This table holds outward shift of the neighbours, maximum atomic spin moment and maximum shift of a host atom of 11 point defects in crystals that contain phosphorus, all worked out by calculation in VASP with r2SCAN.

```
crystal      crystal structure                                                     defect  mean outward shift of neighbours (Å)  max. spin moment of an atom (μB)  max. shift of a host atom (Å)
AlGa2In3P6                P3m1                  P vacancy (site 5 of 6), cell of 35 atoms                                −0.269                             0.122                            0.3
Ga3In3AsP5                P3m1                  P vacancy (site 4 of 5), cell of 35 atoms                                −0.239                             0.109                            0.4
Al3GaP4                     Cm                  P vacancy (site 2 of 4), cell of 31 atoms                                −0.189                             0.155                            0.3
Ga2AsP                   P-4m2                               As vacancy, cell of 31 atoms                                −0.166                             0.088                            0.2
Ga2In3As2P3                R3m        Ga vacancy (next to 3 As and 1 P), cell of 29 atoms                                −0.103                             0.279                            0.1
MgSnP2                   I-42d                               Sn vacancy, cell of 31 atoms                                −0.034                             0.216                            0.1
KNiPS4                P4_2/mnm                                K vacancy, cell of 27 atoms                                −0.002                             0.198                            0.0
Al5GaSb2P4                  Cm                  P vacancy (site 2 of 4), cell of 23 atoms                                 0.003                             0.085                            0.6
In4AsP3                  P-43m                        In-on-As antisite, cell of 32 atoms                                 0.126                             0.310                            0.1
B6AsP5                      Cm                  P vacancy (site 4 of 5), cell of 35 atoms                                 0.141                             0.193                            0.2
GaAlP2                     R3m  Al-on-P antisite (next to 3 Ga and 1 P), cell of 28 atoms                                 0.144                             0.137                            0.2
```

The maximum atomic spin moment ranges from 0.085 μB for the P vacancy in Al5GaSb2P4 to 0.310 μB for the In-on-As antisite in In4AsP3. Crystals with a larger maximum atomic spin moment mostly have a smaller maximum shift of a host atom. One exception: the P vacancy in Al3GaP4 has a larger maximum atomic spin moment than the As vacancy in Ga2AsP, 0.155 μB against 0.088 μB, but a larger maximum shift of a host atom, 0.3 Å against 0.2 Å. Mean maximum atomic spin moment: 0.139 μB for the 7 crystals that contain gallium, 0.229 μB for the rest.